# Tabulated volume per atom and band gap of crystals of space group P-3m1

For 11 crystals of space group P-3m1, the volume per atom and band gap were calculated with optB88-vdW in SIESTA 5.4.2. The values are collected in the following table. Unlike the other columns, the mean atomic mass is obtained from the formula rather than from the calculations.

| crystal | volume per atom (Å³) | band gap (eV) | mean atomic mass (u) |
|---|---|---|---|
| Sb2Te3 | 35.01 | 0.23 | 125.3 |
| Ga2Ge2Te5 | 28.32 | 0.00 | 102.5 |
| CrTe2 | 26.88 | 0.00 | 102.4 |
| Sb2S3 | 25.76 | 0.38 | 67.9 |
| TaPtSe4 | 23.12 | 0.00 | 115.3 |
| TiSnS4 | 21.41 | 0.25 | 49.1 |
| CrSe2 | 20.94 | 0.00 | 70.0 |
| CrS2 | 17.44 | 0.00 | 38.7 |
| Sr3Ti2RuO9 | 12.20 | 0.00 | 40.2 |
| WMoN2 | 10.25 | 0.00 | 77.0 |
| Al2InN3 | 10.15 | 2.10 | 35.1 |

The table shows a tendency for the mean atomic mass to be higher in crystals whose volume per atom is larger. TiSnS4 and WMoN2 run against this tendency. TiSnS4 has the larger volume per atom of the two (21.41 Å³ and 10.25 Å³), while its mean atomic mass is lower (49.1 u and 77.0 u). Splitting the table by whether the crystals contain tellurium gives a mean volume per atom of 30.07 Å³ for those 3 and 17.66 Å³ for the rest.